Results for crystals that contain hafnium: volume per atom, formation energy and density

This table holds calculated volume per atom, formation energy and density for 15 crystals that contain hafnium. The calculations used MACE-MPA-0 and were run in MACE 0.3.16. Mean atomic masses are given from the formula and are not calculation results.

| crystal | structure | volume per atom (Å³) | mean atomic mass (u) | formation energy (eV/atom) | density (g/cm³) |
|---|---|---|---|---|---|
| HfSnO4 | Pmn2_1 | 12.7 | 60 | -2.7562 | 7.9 |
| HfGeO3 | Amm2 | 14.2 | 60 | -2.5603 | 7.0 |
| ZrHfMoSi6 | P2 | 15.3 | 59 | -0.4375 | 6.4 |
| HfGeSnC | P3m1 | 19.7 | 95 | 0.4572 | 8.0 |
| Hf3SnO8 | Pmm2 | 11.4 | 65 | -3.1685 | 9.5 |
| HfTiN2 | P-3m1 | 11.0 | 64 | -1.4713 | 9.6 |
| Hf2CuPt | P4/mmm | 17.8 | 154 | -0.5696 | 14.3 |
| KLaHfNbO6 | F-43m | 13.7 | 55 | -3.0650 | 6.6 |
| HfTa3Se8 | I-42m | 22.3 | 113 | -0.4980 | 8.4 |
| HfTaO4 | I4_1/a | 11.3 | 71 | -3.1385 | 10.4 |
| HfNbN2 | Imma | 11.4 | 75 | -1.3982 | 10.9 |
| Hf3Ti2O10 | I4/mmm | 10.3 | 53 | -3.3455 | 8.5 |
| Hf5C2N3 | R-3m | 11.9 | 96 | -1.5429 | 13.4 |
| BaHf2PbO6 | Amm2 | 14.8 | 80 | -3.1268 | 9.0 |
| ScHf5FeSb2 | Amm2 | 20.7 | 137 | -0.4239 | 11.0 |

A higher formation energy tends to go with a larger volume per atom. This is a tendency, not a strict rule. Compare HfNbN2 with BaHf2PbO6. The formation energy is -1.3982 eV/atom for HfNbN2 and -3.1268 eV/atom for BaHf2PbO6. The volume per atom is 11.4 Å³ for HfNbN2 and 14.8 Å³ for BaHf2PbO6, so HfNbN2 has the smaller volume per atom despite its higher formation energy.

HfTa3Se8 and Hf3Ti2O10 mark the two ends of the volume per atom range. The value is 22.3 Å³ for HfTa3Se8 and 10.3 Å³ for Hf3Ti2O10. Of the crystals listed, 3 contain nitrogen. Their mean volume per atom is 11.4 Å³, against 15.3 Å³ for the others.

The calculations say nothing about whether each crystal can be made. Some of them exist only on paper.